This table collects calculated volume per atom and density for 14 crystals that contain arsenic, obtained with PBE in VASP 6.6.1. Values of mean atomic mass follow from each formula and are not outputs of the calculations.

```
crystal,volume per atom (Å³),mean atomic mass (u),density (g/cm³)
Ca3As2 (Cmmm),41.46,54.02,2.2
SbAs2 (P6/mmm),40.16,90.53,3.7
Al3BAs4 (P-43m),20.96,48.93,3.9
KAlAs3 (P6_3/mmc),24.05,58.17,4.0
ScAs4 (P6/mmm),27.66,68.93,4.1
Ga4AsP3 (Amm2),21.55,55.84,4.3
Ga3AlAs4 (I-42m),23.69,66.98,4.7
GaAs (wurtzite),23.76,72.32,5.1
Ga3InAs4 (I-42m),25.21,77.96,5.1
B3As5 (Cm),16.07,50.88,5.3
Ge3As2 (R-3c),22.94,73.55,5.3
ScAl2Sb2As (P-3m1),21.65,69.56,5.3
BAs (CsCl type),12.70,42.87,5.6
SbAsN2 (P4/mmm),14.30,56.17,6.5
```

Of all entries, Ca3As2 has the largest volume per atom, 41.46 Å³, and BAs the smallest, 12.70 Å³. In this table, the volume per atom tends to fall as the density rises.

Compare Ga3InAs4 and Al3BAs4: the density is 5.1 g/cm³ for Ga3InAs4 and 3.9 g/cm³ for Al3BAs4, yet the volume per atom of Ga3InAs4, 25.21 Å³, is larger than that of Al3BAs4, 20.96 Å³. Ga3InAs4 is denser than Al3BAs4 even though it has the larger volume per atom. The reason is the mean atomic mass: 77.96 u for Ga3InAs4 against 48.93 u for Al3BAs4. Density is mean atomic mass divided by volume per atom, so the heavier atoms outweigh the extra volume. Averaged over the 3 crystals that contain boron, the volume per atom is 16.58 Å³, compared with 26.04 Å³ for the rest.

Compared with measurement, PBE usually gives slightly larger volumes and therefore slightly lower densities.